Computed band gap and ionisation energy for a set of films that contain gallium

For 16 films that contain gallium I computed the band gap and ionisation energy with r2SCAN in the unnamed code. The table gives the results.

| crystal | crystal structure | film | band gap (eV) | ionisation energy (eV) |
|---|---|---|---|---|
| AlGa2In3P6(100) | C2 | 6.0 Å | 1.00 | 5.7 |
| Al2GaInSbAs3(010) | Cm | 10.4 Å | 1.09 | 5.2 |
| Ga2CO(11-20) | R3m | 6.6 Å | 0.31 | 5.3 |
| AlGa2P3(010) | – | 12 Å, P at the surface | 1.51 | 5.8 |
| NbGaO4(001) | P2/c | 4.9 Å | 3.08 | 7.3 |
| GaAlN2(100) | P-4m2 | 14.1 Å | 2.55 | 5.8 |
| AlGaO3(11-20) | R-3 | 9.9 Å | 3.03 | 7.3 |
| AlGaAsN(11-20) | P3m1 | 5.4 Å | 0.86 | 5.3 |
| AlGaIn2P4(010) | Cm | 6.1 Å | 0.90 | 5.6 |
| Al3GaP2N2(11-20) | P3m1 | 8.7 Å | 1.37 | 5.3 |
| GaCuO2(11-20) | R-3m | 8.9 Å | 0.98 | 4.7 |
| GaInAsN(11-20) | – | 7 Å, As at the surface | 0.24 | 4.8 |
| SrAlGaSe4(100) | P4/nbm | 11.5 Å | 2.55 | 6.3 |
| Ga5Sb3As2(100) | Imm2 | 4.2 Å | 1.41 | 5.2 |
| GaAlP2(11-20) | P3m1 | 3.8 Å | 2.37 | 6.1 |
| Ga10Hg5Se6S4(010) | – | 9 Å, S at the surface | 1.22 | 5.2 |

The band gap ranges from 0.24 eV for GaInAsN(11-20) to 3.08 eV for NbGaO4(001). Most crystals with a higher ionisation energy also have a larger band gap. An exception to this tendency: AlGaIn2P4(010) has an ionisation energy of 5.6 eV, above the 5.2 eV of Ga5Sb3As2(100), but its band gap (0.90 eV) is smaller than that of Ga5Sb3As2(100) (1.41 eV). The 4 crystals that contain indium have a mean band gap of 0.81 eV, the others one of 1.77 eV.